Calculated band gap and volume per atom for crystals of space group P1

Below are the band gap and volume per atom for 14 crystals of space group P1. All values were calculated with PBEsol using VASP 6.6.1.

| crystal | band gap (eV) | volume per atom (Å³) |
|---|---|---|
| Zn5Ru4Sn7 | 0.00 | 19 |
| CaScBr5 | 2.55 | 33 |
| Si | 0.52 | 20 |
| MgH2 | 0.00 | 9 |
| CaSiH6 | 2.00 | 9 |
| ScAl3N4 | 3.38 | 11 |
| Mg7ZnS8 | 3.52 | 22 |
| Ga3Au10Sn3 | 0.00 | 19 |
| Zn3In2Au3 | 0.00 | 18 |
| KSnBr5 | 1.32 | 36 |
| Ga7ReAs8 | 0.00 | 23 |
| LaF2 | 0.00 | 19 |
| Hf8Si13 | 0.00 | 18 |
| GaAlN2 | 2.94 | 11 |

In this table, no clear link between the volume per atom and the band gap can be seen. A mean volume per atom of 25 Å³ is found for the 3 crystals that contain tin, and one of 18 Å³ for the others.

Usually, the band gaps calculated with PBEsol fall below the measured ones.